## Table of minimum direct gaps: crystals of three elements

We ran revTPSS calculations in VASP 6.6.1 for 14 crystals of three elements, and the table shows the resulting minimum direct gaps. Structure relaxation was done in an earlier step, using PBEsol. Unlike the other columns, the mean atomic mass is worked out from the formula alone.

| crystal | structure | minimum direct gap (eV) | mean atomic mass (u) |
|---|---|---|---|
| CsKSe | half-Heusler | 2.755 | 83.7 |
| Al4InSb5 | R3m | 1.016 | 83.2 |
| MgCdTe2 | P3m1 | 1.607 | 98.0 |
| MgCdF4 | Cmmm | 4.599 | 35.5 |
| SnSiO4 | P2 | 2.635 | 35.1 |
| In2AsP | P-4m2 | 0.267 | 83.9 |
| HfSi3O8 | C2/m | 3.578 | 32.6 |
| Hf3TiO8 | I-42m | 3.703 | 59.3 |
| Ag6HgCl8 | Fm-3m | 0.942 | 75.4 |
| Cd2TeSe | R3m | 0.440 | 107.8 |
| AlIn3O6 | R3 | 1.968 | 46.7 |
| Ba2ZnO3 | C2/c | 3.028 | 64.7 |
| LaSO | Cmce | 2.177 | 62.3 |
| ScAgF4 | P4/mmm | 2.719 | 38.1 |

- Looking at minimum direct gap and mean atomic mass side by side, most crystals with a larger minimum direct gap show a lower mean atomic mass.
- One exception is CsKSe. Its minimum direct gap is larger than that of AlIn3O6 (2.755 eV against 1.968 eV), yet its mean atomic mass is higher (83.7 u against 46.7 u).
- The largest minimum direct gap in this set belongs to MgCdF4 (4.599 eV). The smallest belongs to In2AsP (0.267 eV).